## Calculated elastic constant C12 and density for crystals that contain oxygen

The table below lists the elastic constant C12 and density of 10 crystals that contain oxygen, all calculated with MACE-MPA-0 in MACE 0.3.16.

```
crystal,C12 (GPa),density (g/cm³)
Sr2ScRuO6 (Fm-3m),85.30,5.3
Mg2HfSnO6 (R3),114.03,6.2
ScAlGa2O6 (P-6m2),202.31,4.7
La2YAl3O9 (P4/mmm),129.48,6.0
Ti2SnPbO6 (P4mm),35.51,5.9
Mg2In2O5 (P6_3/mmc),133.95,4.9
PdGeO2 (P4/mmm),172.37,7.1
KBa3Ru2O9 (P6_3/mmc),48.10,5.0
NaLaSO (P4/nmm),31.61,4.4
LaCd2SbO6 (R-3),104.47,6.6
```

We see no clear connection between the density and the elastic constant C12 among these crystals.